**Calculated change in volume per atom, maximum gap near the Fermi level, distance to the site's neighbours and maximum atomic spin moment of point defects in crystals that contain fluorine**

The table below lists the change in volume per atom, maximum gap near the Fermi level, distance to the site's neighbours and maximum atomic spin moment of 11 point defects in crystals that contain fluorine, calculated with r2SCAN in the unnamed plane-wave code.

| crystal | crystal structure | defect | change in volume (%) | max. gap near the Fermi level (eV) | mean distance to neighbours (Å) | max. spin moment of an atom (μB) |
|---|---|---|---|---|---|---|
| MgRhF6 | R-3 | Bi-doped, cell of 32 atoms | 3.987 | 1.7 | 2.1215 | 0.6 |
| ZnF2 | Pbcn | 12.5% Cu | -0.148 | 1.7 | 2.0278 | 0.8 |
| Pb2BrClF2 | P4mm | S-doped, cell of 24 atoms | 0.570 | 2.1 | 3.1035 | 0.7 |
| CsBe2BO3F2 | R32 | P-doped, cell of 36 atoms | 4.208 | 2.6 | 1.8263 | 0.2 |
| LiInTl2F6 | Fm-3m | Sn-doped, cell of 40 atoms | 0.907 | 2.9 | 2.1453 | 0.2 |
| KMgF3 | cubic perovskite | Cu-doped, cell of 40 atoms | 0.456 | 4.9 | 2.0127 | 0.8 |
| CaF2 | fluorite | Mn-doped, cell of 24 atoms | -1.910 | 5.0 | 2.2851 | 4.6 |
| CaClF | P6_3/mmc | Sc-doped, cell of 24 atoms | -0.288 | 5.1 | 2.1248 | 0.5 |
| ZrZnF6 | Fm-3m | 16.7% O | 1.475 | 5.3 | 2.0167 | 0.8 |
| GaF3 | R-3c | Cd-doped, cell of 32 atoms | 2.936 | 5.5 | 2.1100 | 0.2 |
| NaLi4F5 | I4/mmm | Cd-doped, cell of 50 atoms | 6.080 | 5.5 | 2.3667 | 0.1 |

In most cases, a crystal with a larger change in volume per atom has a smaller maximum atomic spin moment. ZrZnF6 with 16.7% O and Sc-doped CaClF run against this tendency. ZrZnF6 with 16.7% O has the larger change in volume per atom of the two (1.475 % against -0.288 %), yet its maximum atomic spin moment is larger (0.8 μB against 0.5 μB). Mn-doped CaF2 shows the largest maximum atomic spin moment, 4.6 μB, whereas Cd-doped NaLi4F5 shows the smallest, 0.1 μB.